# Crystals of space group P-4m2: formation energy and mean nearest-neighbour distance

In the table below, 6 crystals of space group P-4m2 are listed together with their formation energy and mean nearest-neighbour distance, which were calculated with PBE+D3(BJ) using SIESTA. The mean atomic mass is determined by the formula alone and does not come from the calculations.

<table>
<tr><th>crystal</th><th>formation energy (eV/atom)</th><th>mean atomic mass (u)</th><th>mean nearest-neighbour distance (Å)</th></tr>
<tr><td>Ga4Sb2AsP</td><td>−0.1842</td><td>78.5</td><td>2.51</td></tr>
<tr><td>Ga2SbAs</td><td>−0.1892</td><td>84.0</td><td>2.55</td></tr>
<tr><td>Al2SbP</td><td>−0.2766</td><td>51.7</td><td>2.47</td></tr>
<tr><td>In2SbP</td><td>−0.0649</td><td>95.6</td><td>2.66</td></tr>
<tr><td>Ga2SbP</td><td>−0.1888</td><td>73.0</td><td>2.48</td></tr>
<tr><td>MgCu2Se2</td><td>−0.3489</td><td>61.9</td><td>2.51</td></tr>
</table>

The lowest formation energy is obtained for MgCu2Se2, with −0.3489 eV/atom, and the highest for In2SbP, with −0.0649 eV/atom. As a rule, the crystals with the higher mean atomic mass are also those with the higher formation energy. Ga2SbAs and Ga4Sb2AsP run against this tendency. Although Ga2SbAs has the higher mean atomic mass (84.0 u, compared with 78.5 u for Ga4Sb2AsP), its formation energy of −0.1892 eV/atom is lower than the −0.1842 eV/atom of Ga4Sb2AsP.